# Crystals of four elements: density and mean nearest-neighbour distance

For 10 crystals of four elements we tabulate the density and mean nearest-neighbour distance. These are computed results, obtained with PBEsol using VASP. The mean atomic mass in the table is not a calculated result. It follows directly from the chemical formula.

```json
[
  {"crystal": "AlIn4BN6", "structure": "P3m1", "density (g/cm³)": 6.131, "mean nearest-neighbour distance (Å)": 1.9486, "mean atomic mass (u)": 48.4},
  {"crystal": "LiNb2AgO6", "structure": "R32", "density (g/cm³)": 5.820, "mean nearest-neighbour distance (Å)": 2.0217, "mean atomic mass (u)": 39.7},
  {"crystal": "Al2In4SbN5", "structure": "Cm", "density (g/cm³)": 5.851, "mean nearest-neighbour distance (Å)": 2.0475, "mean atomic mass (u)": 58.8},
  {"crystal": "Ba2Zr2Hf3O12", "structure": "R-3", "density (g/cm³)": 7.492, "mean nearest-neighbour distance (Å)": 2.1102, "mean atomic mass (u)": 62.3},
  {"crystal": "Zr2Hf3W3C4", "structure": "P3m1", "density (g/cm³)": 12.553, "mean nearest-neighbour distance (Å)": 2.3381, "mean atomic mass (u)": 109.8},
  {"crystal": "Ti2NiIrSi2", "structure": "Pmn2_1", "density (g/cm³)": 8.191, "mean nearest-neighbour distance (Å)": 2.4242, "mean atomic mass (u)": 67.1},
  {"crystal": "PdPtSiGe", "structure": "P4mm", "density (g/cm³)": 11.216, "mean nearest-neighbour distance (Å)": 2.4787, "mean atomic mass (u)": 100.6},
  {"crystal": "Zn2CdTe2Se", "structure": "Cm", "density (g/cm³)": 5.724, "mean nearest-neighbour distance (Å)": 2.5471, "mean atomic mass (u)": 96.2},
  {"crystal": "CdGeAs4P2", "structure": "P-6m2", "density (g/cm³)": 6.054, "mean nearest-neighbour distance (Å)": 2.6026, "mean atomic mass (u)": 68.3},
  {"crystal": "LaInTeS", "structure": "R3m", "density (g/cm³)": 5.460, "mean nearest-neighbour distance (Å)": 3.0289, "mean atomic mass (u)": 103.3}
]
```

Of the crystals listed, LaInTeS has the largest mean nearest-neighbour distance (3.0289 Å) and AlIn4BN6 the smallest (1.9486 Å). The mean atomic mass and the mean nearest-neighbour distance tend to rise together: a higher mean atomic mass mostly goes with a larger mean nearest-neighbour distance. One case running against this is Zr2Hf3W3C4, whose mean atomic mass (109.8 u) exceeds that of CdGeAs4P2 (68.3 u) while its mean nearest-neighbour distance (2.3381 Å) is smaller than that of CdGeAs4P2 (2.6026 Å).